Bulk modulus, effective electron mass and elastic constant C33 across crystals that contain indium

Here you will find 8 crystals that contain indium, each with its bulk modulus, effective electron mass and elastic constant C33 as calculated in Quantum ESPRESSO 7.5 at the PBEsol level.

| crystal | structure | bulk modulus (GPa) | electron mass (mₑ) | C33 (GPa) |
|---|---|---|---|---|
| InCuO2 | R-3m | 137 | 0.51 | 343.5 |
| AlGaIn2O6 | P-6m2 | 192 | 0.23 | 299.1 |
| ScIn2N3 | P-3m1 | 190 | 0.16 | 356.1 |
| Al2Ga3InN6 | P-4m2 | 183 | 0.20 | 253.1 |
| LiInO2 | R-3m | 102 | 0.33 | 144.7 |
| Zn2InPN4 | I-4 | 177 | 0.25 | 255.3 |
| Al3In2As3P2 | R3m | 70 | 0.09 | 135.5 |
| In2O3 | R-3c | 167 | 0.16 | 210.2 |

AlGaIn2O6 has the highest bulk modulus in the table, at 192 GPa, and Al3In2As3P2 the lowest, at 70 GPa. In general, where the elastic constant C33 is higher, the bulk modulus is higher too, with some exceptions. InCuO2 does not fit this tendency. Its elastic constant C33 is higher than that of Al2Ga3InN6 (343.5 GPa against 253.1 GPa), yet its bulk modulus is lower (137 GPa against 183 GPa). Averaged over the 3 crystals that contain nitrogen, the bulk modulus is 183 GPa. For the rest it is 134 GPa.